## A table of crystals of space group P-6m2 that contain platinum with their formation energy, density and volume per atom

The table below lists the formation energy, density and volume per atom of 10 crystals of space group P-6m2 that contain platinum, as calculated with PBEsol in VASP.

```json
[
  {"crystal": "CuPt3", "formation energy (eV/atom)": -0.036, "density (g/cm³)": 18.8, "volume per atom (Å³)": 14.29},
  {"crystal": "Mn3Pt2W3", "formation energy (eV/atom)": -0.050, "density (g/cm³)": 16.7, "volume per atom (Å³)": 13.72},
  {"crystal": "PtRu3", "formation energy (eV/atom)": 0.002, "density (g/cm³)": 15.0, "volume per atom (Å³)": 13.76},
  {"crystal": "Pt2SbAs", "formation energy (eV/atom)": -0.317, "density (g/cm³)": 12.7, "volume per atom (Å³)": 19.15},
  {"crystal": "Fe2CoPt", "formation energy (eV/atom)": 0.066, "density (g/cm³)": 12.3, "volume per atom (Å³)": 12.30},
  {"crystal": "Ni4PtGe", "formation energy (eV/atom)": -0.128, "density (g/cm³)": 11.7, "volume per atom (Å³)": 11.93},
  {"crystal": "Cu6AgPt", "formation energy (eV/atom)": -0.034, "density (g/cm³)": 11.4, "volume per atom (Å³)": 12.51},
  {"crystal": "Y2Fe2Ni6CuPt", "formation energy (eV/atom)": -0.279, "density (g/cm³)": 9.0, "volume per atom (Å³)": 13.90},
  {"crystal": "CaCu4Pt", "formation energy (eV/atom)": -0.283, "density (g/cm³)": 8.9, "volume per atom (Å³)": 15.14},
  {"crystal": "BaAlPt", "formation energy (eV/atom)": -0.665, "density (g/cm³)": 7.5, "volume per atom (Å³)": 26.64}
]
```

A larger volume per atom is generally accompanied by a lower formation energy in this table. Consider, as a counterexample, PtRu3 and Ni4PtGe. The volume per atom is 13.76 Å³ for PtRu3 and 11.93 Å³ for Ni4PtGe, whereas the formation energy is 0.002 eV/atom and -0.128 eV/atom, so the formation energy of PtRu3 is higher despite its larger volume per atom. Among these crystals, BaAlPt has the largest volume per atom and Ni4PtGe the smallest.